For this table we took 8 crystals of space group Imm2 and ran PBEsol calculations in VASP 6.6.1 to get their density, mean nearest-neighbour distance and electronic permittivity. The mean atomic mass was simply worked out from each formula and was not part of the calculated results.

```
crystal     mean atomic mass (u)  density (g/cm³)  mean nearest-neighbour distance (Å)  electronic relative permittivity
Al2B3N5                     15.6             3.44                               1.6369                               4.8
MgSiO3                      20.1             3.85                               1.8146                               3.3
Sc2Al2InN5                  32.9             5.26                               2.1119                               8.1
ZrHfSi2O8                   37.8             6.15                               1.8071                               4.5
AlGa2P3                     43.2             3.55                               2.3565                               9.8
HfSiGeSnO8                  43.8             6.97                               1.8651                               4.4
Zr2HfTiO8                   44.7             6.17                               2.0120                               5.6
ZrHf2TiO8                   52.0             7.23                               2.0095                               5.5
```

The highest density in the table belonged to ZrHf2TiO8 (7.23 g/cm³), and the lowest density belonged to Al2B3N5 (3.44 g/cm³). Crystals whose density was higher usually had a mean atomic mass that was higher as well, with some exceptions. One exception was Sc2Al2InN5 against AlGa2P3. Sc2Al2InN5 had the higher density (5.26 g/cm³ against 3.55 g/cm³), yet its mean atomic mass was lower, 32.9 u against 43.2 u. The lower density of AlGa2P3 compared with Sc2Al2InN5 came entirely from volume. Its atoms took up 20.2 Å³ each, against 10.4 Å³ for Sc2Al2InN5, which outweighed their greater mass. When we split the table, the 4 crystals that contain hafnium averaged a density of 6.63 g/cm³ and the rest one of 4.03 g/cm³.